Maximum shift of a host atom and maximum gap near the Fermi level of hydrogen interstitials

The numbers in this table are calculated, not measured: maximum shift of a host atom and maximum gap near the Fermi level for 9 hydrogen interstitials, from PBE runs in VASP 6.6.1.

```
crystal	crystal structure	defect	max. shift of a host atom (Å)	max. gap near the Fermi level (eV)
Si2CN4	Aea2	H interstitial, cell of 29 atoms	0.26	2.5
MgO	Pm-3n	H interstitial, cell of 25 atoms	0.32	2.5
Mg3Zn2CdO6	P3m1	H interstitial, cell of 37 atoms	0.39	0.6
Al4GaAs5	R3m	H interstitial, cell of 31 atoms	0.49	1.1
GaAl3N4	Pmc2_1	H interstitial, cell of 33 atoms	0.53	2.6
ZnAl4CdO8	F-43m	H interstitial, cell of 29 atoms	0.68	2.8
MgTe	zinc blende	H interstitial, cell of 33 atoms	0.69	2.3
GaP	wurtzite	H interstitial, cell of 37 atoms	0.74	1.1
TiSiC2	P6_3mc	H interstitial, cell of 33 atoms	0.84	1.0
```

Of all crystals in the table, the H interstitial in ZnAl4CdO8 has the largest maximum gap near the Fermi level (2.8 eV) and the H interstitial in Mg3Zn2CdO6 the smallest maximum gap near the Fermi level (0.6 eV). Maximum gap near the Fermi level and maximum shift of a host atom look unrelated in this set, at least as far as we can tell from the table.